## Calculated mean nearest-neighbour distance and band gap for crystals of space group P2_1

The table gives mean nearest-neighbour distance and band gap for 10 crystals of space group P2_1, calculated with PBEsol in VASP 6.6.1.

| crystal | mean nearest-neighbour distance (Å) | band gap (eV) |
|---|---|---|
| Si2PN3 | 1.65 | 1.8 |
| TiNbNO3 | 1.96 | 2.0 |
| ScNbO4 | 2.00 | 2.7 |
| Ga3AsPN | 2.11 | 1.2 |
| NbInS2O2 | 2.17 | 1.5 |
| FeCoSi2 | 2.28 | 0.0 |
| FeCoGe2 | 2.35 | 0.0 |
| CrMoSi2 | 2.36 | 0.0 |
| IrMoGe2 | 2.48 | 0.0 |
| FeCoSn2 | 2.57 | 0.0 |

- Split by whether they contain niobium, the crystals give mean band gaps of 2.1 eV for the 3 that do and 0.4 eV for the others.
- Where the mean nearest-neighbour distance is larger, the band gap is mostly smaller.
- The tendency fails for ScNbO4 and Si2PN3: mean nearest-neighbour distance 2.00 Å against 1.65 Å, band gap 2.7 eV against 1.8 eV. The crystal with the larger mean nearest-neighbour distance, ScNbO4, has the larger band gap.